This table collects calculated maximum zone-centre phonon frequency without LO shift and mean nearest-neighbour distance for 8 crystals of space group Amm2. All values come from PBEsol calculations carried out in VASP 6.6.1.

| crystal | max. phonon at Γ, no LO shift (cm⁻¹) | mean nearest-neighbour distance (Å) |
|---|---|---|
| Al2GaInSb4 | 317 | 2.677 |
| AlAgTe2 | 338 | 2.644 |
| In8As5P3 | 315 | 2.583 |
| GaAl3As4 | 376 | 2.457 |
| Zn3CdS4 | 347 | 2.335 |
| AlB3P4 | 735 | 2.021 |
| Na2TaNbO6 | 892 | 1.956 |
| ZrPN3 | 1081 | 1.734 |

The maximum zone-centre phonon frequency without LO shift and the mean nearest-neighbour distance broadly move in opposite directions: where the former is higher, the latter is usually smaller. Compared with In8As5P3, Al2GaInSb4 has the higher maximum zone-centre phonon frequency without LO shift (317 cm⁻¹ against 315 cm⁻¹) and yet the larger mean nearest-neighbour distance (2.677 Å against 2.583 Å). At one end of the range stands Al2GaInSb4, with a mean nearest-neighbour distance of 2.677 Å. At the other stands ZrPN3, with 1.734 Å.